Below are density and volume per atom of 11 crystals of two elements. We calculated them with the unnamed code at the HSE06 level. The mean atomic mass follows directly from each formula.

```
crystal,structure,mean atomic mass (u),density (g/cm³),volume per atom (Å³)
TiO,P-62m,31.9,5.25,10.095
V2Co,I4/mcm,53.6,7.31,12.169
Rh7Sn,Fm-3m,104.9,12.30,14.160
Ti5Ni3,P4/mmm,51.9,6.06,14.229
VAl3,I4/mmm,33.0,3.81,14.374
Al2Ni,antifluorite,37.6,4.17,14.947
CrPt4,I4/m,166.5,18.24,15.152
TaGe,P2_13,126.8,12.67,16.611
Au3Pt,I4/mmm,196.5,19.30,16.909
AlAg,P-3m1,67.4,6.60,16.976
TaAg5,C2/m,120.0,11.42,17.462
```

In this table, density and mean atomic mass tend to rise together. TiO breaks the pattern when set beside VAl3. Its density is higher (5.25 g/cm³ against 3.81 g/cm³). Its mean atomic mass, however, is lower (31.9 u against 33.0 u).

VAl3 is less dense than TiO despite its heavier atoms. This comes down to volume per atom. It is 14.374 Å³ for VAl3 and 10.095 Å³ for TiO. Mass over volume per atom gives density, so nothing else is needed to explain it. Among the entries, 3 contain aluminium. Their density averages 4.86 g/cm³, while the other crystals average 11.57 g/cm³.